The following table gives elastic constant C13, Poisson's ratio and volume per atom for 11 crystals of three elements. These are calculated values, obtained with UPET at the PET-OMat-S level.

```
crystal   structure  C13 (GPa)  Poisson's ratio  volume per atom (Å³)
ZrVN2          R-3m     159.35             0.27                 10.54
AlIn4Sb5        R3m      23.68             0.31                 35.22
Al2Co2Ag       R-3m      71.97             0.33                 13.88
Co2Pd5Pt     P4/mmm     130.38             0.31                 14.42
InBi2N3       P-3m1      99.49             0.33                 15.66
Zr2FeNi3       R-3m      99.96             0.30                 14.09
Li3PO4        I-42m      61.79             0.25                  9.88
FeNiSi4      P4/mmm     126.35             0.36                 13.02
YPbBi2       P4/mmm      43.31             0.37                 30.36
Hf6Ga2Mo      P-62m     107.22             0.38                 20.25
TiCr4C5        R-3m     167.89             0.24                  8.77
```

Of the crystals listed, Hf6Ga2Mo has the highest Poisson's ratio (0.38) and TiCr4C5 the lowest (0.24). On the whole, crystals with a larger volume per atom also have a higher Poisson's ratio. This does not hold for every pair. AlIn4Sb5 has the larger volume per atom (35.22 Å³ against 13.02 Å³ for FeNiSi4), yet its Poisson's ratio is lower: 0.31 against 0.36.